For 16 crystals of space group I4/mmm that contain oxygen I ran HSE06@PBE calculations in GPAW. The table shows the resulting minimum direct gaps. I took the crystal structures from an earlier relaxation with PBE and did not relax them again. The mean atomic mass isn't a calculated result. It follows directly from the formula.

```
crystal        mean atomic mass (u)  minimum direct gap (eV)
Sr4TaNbAl2O12                 43.51                     2.77
Ba2HfO4                       73.88                     5.24
Ba2GeO4                       58.76                     4.01
SnPb2O4                       85.30                     3.21
Sr4As2O                       73.76                     2.04
Li2Nb2PbO7                    43.24                     4.14
Ca2SiO4                       24.61                     7.12
RbAgO                         69.78                     2.90
Li2MgNb2O7                    28.00                     4.04
SrLi2Ta2O7                    47.95                     4.46
Mg2SiO4                       20.10                     6.01
GeO2                          34.88                     4.53
Zn2SiO4                       31.83                     3.77
Ba2Hf2SO5                     74.37                     3.46
SiO2                          20.03                     7.06
CsAgO                         85.59                     2.90
```

In general, the minimum direct gap goes down as the mean atomic mass goes up. Where the mean atomic mass is higher, the minimum direct gap tends to be smaller. I'd point to Ba2HfO4 and Zn2SiO4 as one exception. The mean atomic mass is 73.88 u for Ba2HfO4 and 31.83 u for Zn2SiO4, while the minimum direct gap is 5.24 eV for Ba2HfO4 and 3.77 eV for Zn2SiO4, so the minimum direct gap of Ba2HfO4 is larger despite its higher mean atomic mass. The 4 crystals that contain silicon have a mean minimum direct gap of 5.99 eV, the others one of 3.64 eV.